Values of formation energy and volume per atom obtained for crystals that contain tantalum

The following table contains the formation energy and volume per atom of 16 crystals that contain tantalum. These values were obtained by calculation with PBEsol, run in SIESTA. The mean atomic mass was determined from the chemical formula and not from the calculations.

| crystal | structure | formation energy (eV/atom) | volume per atom (Å³) | mean atomic mass (u) |
|---|---|---|---|---|
| TaAlCo2 | P4/mmm | -0.41 | 12.504 | 81.4 |
| TaNbC2 | C2/m | -0.70 | 11.007 | 74.5 |
| Hf2Ta3V3C8 | Pm | -0.68 | 10.593 | 71.8 |
| TaAlCN | P3m1 | -0.61 | 12.477 | 58.5 |
| TaBiO4 | Cmmm | -2.24 | 14.207 | 75.7 |
| Ta3AlCo8 | C2/m | -0.31 | 11.930 | 86.8 |
| TaGa | Cmmm | -0.17 | 16.205 | 125.3 |
| TaWC2 | C2/m | -0.28 | 10.638 | 97.2 |
| TaAu3 | P4/mmm | -0.09 | 17.191 | 193.0 |
| TaWN | R-3m | -0.67 | 12.577 | 126.3 |
| Ta2MoC3 | C2/m | -0.47 | 10.733 | 82.3 |
| TaNb7C4N4 | C2 | -0.94 | 11.018 | 58.5 |
| TaNbCN | R3m | -1.08 | 10.874 | 75.0 |
| Cs2TaNbO6 | Pmm2 | -2.70 | 17.550 | 63.6 |
| TaMnO4 | C2/m | -2.44 | 12.597 | 50.0 |
| TaWN2 | P3m1 | -0.71 | 12.259 | 98.2 |

The mean atomic mass and the formation energy generally rose together: a higher mean atomic mass mostly went with a higher formation energy. Compared with TaAlCN, TaBiO4 had a higher mean atomic mass, 75.7 u against 58.5 u, and yet a lower formation energy, -2.24 eV/atom against -0.61 eV/atom, contrary to the tendency.

Of the crystals in the table, TaAu3 had the highest formation energy, at -0.09 eV/atom, and Cs2TaNbO6 the lowest, at -2.70 eV/atom. Averaged over the 3 crystals that contain oxygen, the formation energy was -2.46 eV/atom, and over the remaining ones -0.55 eV/atom. With almost the same mean atomic mass (74.5 u against 75.7 u), TaNbC2 and TaBiO4 still differed markedly in formation energy (-0.70 eV/atom against -2.24 eV/atom).